Crystals of three elements: net spin moment per atom and density of states near the Fermi level

For 8 crystals of three elements, the net spin moment per atom and density of states near the Fermi level were calculated with r2SCAN using VASP, and the results are collected in the following table. All structures had first been relaxed using PBE+D3(BJ), and these calculations start from the relaxed geometries. The mean atomic mass is derived from the composition given by the formula, not from any calculation.

```
crystal	structure	mean atomic mass (u)	net moment per atom (μB)	DOS within 0.2 eV of the Fermi level (states/eV per atom)
TaReS4	P-6m2	83	0.07	0.537
BeCuCl4	P-4m2	36	0.17	0.320
TiPS3	R-3	35	0.20	0.244
TiPTe3	R-3	92	0.21	0.350
TiPSe3	R-3	63	0.21	0.305
VReSe4	P-6m2	92	0.24	0.547
TaFeS4	P-6m2	61	0.27	0.574
Fe4Te3S	Amm2	80	1.22	0.592
```

Among the crystals in the table, Fe4Te3S has the largest net spin moment per atom, at 1.22 μB, and TaReS4 the smallest, at 0.07 μB. The net spin moment per atom and the density of states near the Fermi level tend to rise together: most crystals with a larger net spin moment per atom also have a higher density of states near the Fermi level. A case that does not fit is that of TiPSe3 and TaReS4. The net spin moment per atom is 0.21 μB for TiPSe3 and 0.07 μB for TaReS4, and the density of states near the Fermi level is 0.305 states/eV per atom and 0.537 states/eV per atom, so the crystal with the larger net spin moment per atom here has the lower density of states near the Fermi level.